**Calculated net spin moment per atom and density of crystals of 5 elements**

Calculated values of the net spin moment per atom and density are presented for 10 crystals of 5 elements. The calculations were carried out with VASP 6.6.1 at the PBEsol level.

| crystal | net moment per atom (μB) | density (g/cm³) |
|---|---|---|
| KEuHfWO6 (F-43m) | 0.7 | 8.372 |
| HfAl2Cu2SnO8 (Imm2) | 0.0 | 6.527 |
| FeRuBiSbO6 (R3) | 0.4 | 8.060 |
| HfTiNbVN4 (P2/m) | 0.0 | 8.826 |
| HfTiNbVO8 (Cm) | 0.2 | 5.620 |
| KEuHfCrO6 (F-43m) | 0.8 | 7.203 |
| Ba4NbRuPb2O12 (I4/mmm) | 0.1 | 7.550 |
| HfTiNbMoO8 (P2) | 0.2 | 5.926 |
| CrP4H12ICl2 (C2/m) | 0.1 | 1.805 |
| HfTiTaRuO8 (P-1) | 0.1 | 7.808 |

Values of the density range from 1.805 g/cm³ for CrP4H12ICl2 to 8.826 g/cm³ for HfTiNbVN4. For the crystals listed, knowledge of the density gives little indication of the net spin moment per atom.